Comparing maximum zone-centre phonon frequency without LO shift, density and minimum optical phonon frequency in crystals that contain oxygen

What the table holds is the maximum zone-centre phonon frequency without LO shift, density and minimum optical phonon frequency of 6 crystals that contain oxygen, and every value comes from a SevenNet-0 calculation run in SevenNet.

| crystal | max. phonon at Γ, no LO shift (cm⁻¹) | density (g/cm³) | min. optical phonon at Γ (cm⁻¹) |
|---|---|---|---|
| Na2PIO8 (P3) | 978.58 | 1.6 | -79.5 |
| NbWMoO9 (P4mm) | 887.88 | 4.8 | -225.4 |
| Nd2NiSnO6 (P4/mmm) | 768.42 | 7.3 | -198.1 |
| TiSn2BiO6 (Fm-3m) | 708.17 | 6.9 | -205.6 |
| HfNbO4 (I4_1/a) | 635.30 | 8.2 | 41.1 |
| HfTaO4 (P-4m2) | 552.58 | 10.6 | 77.2 |

Nothing in the table has a minimum optical phonon frequency above that of HfTaO4, 77.2 cm⁻¹, or below that of NbWMoO9, -225.4 cm⁻¹. On the whole, density and minimum optical phonon frequency go up together, in the sense that crystals whose density is higher mostly have a higher minimum optical phonon frequency. Take TiSn2BiO6 and Na2PIO8, though. The density of TiSn2BiO6 is higher, 6.9 g/cm³ to 1.6 g/cm³, but its minimum optical phonon frequency, at -205.6 cm⁻¹, is lower than the -79.5 cm⁻¹ of Na2PIO8. A negative value in this phonon table is shorthand for an imaginary frequency. Once you have one of those, you know the structure wouldn't stay in this form.